### Calculated mean nearest-neighbour distance, work function and density of states near the Fermi level for films that contain gold

The table below lists the mean nearest-neighbour distance, work function and density of states near the Fermi level of 8 films that contain gold, all calculated with PBE in VASP.

| crystal | crystal structure | film | mean nearest-neighbour distance (Å) | work function (eV) | DOS within 0.2 eV of the Fermi level (states/eV per atom) |
|---|---|---|---|---|---|
| LaMgAlAu(110) | F-43m | 7.6 Å | 2.97 | 3.519 | 0.8 |
| AgAu(11-20) | – | 9 Å, Ag at the surface | 2.84 | 4.557 | 0.3 |
| SrAu2(11-20) | P6/mmm | 12.0 Å | 2.95 | 3.532 | 0.3 |
| AgAu5(100) | C2/m | 21.5 Å | 2.92 | 5.075 | 0.3 |
| AuBi2(111) | – | 8 Å, Bi at the surface | 3.04 | 3.993 | 0.5 |
| Au3Pt2(111) | – | 12 Å, Pt at the surface | 2.86 | 5.741 | 0.6 |
| CsNaAu2(110) | P4/mmm | 11.1 Å | 3.17 | 2.978 | 0.1 |
| NiAuSn2(10-10) | P-3m1 | 10.9 Å | 2.63 | 4.317 | 0.6 |

If you sort by work function, Au3Pt2(111) comes out on top with 5.741 eV, while CsNaAu2(110) sits at the bottom with 2.978 eV. The mean nearest-neighbour distance mostly runs against the work function: when the work function is larger, the mean nearest-neighbour distance is usually smaller. One exception is AgAu5(100). Its work function is larger than that of NiAuSn2(10-10) (5.075 eV against 4.317 eV), yet its mean nearest-neighbour distance is larger (2.92 Å against 2.63 Å).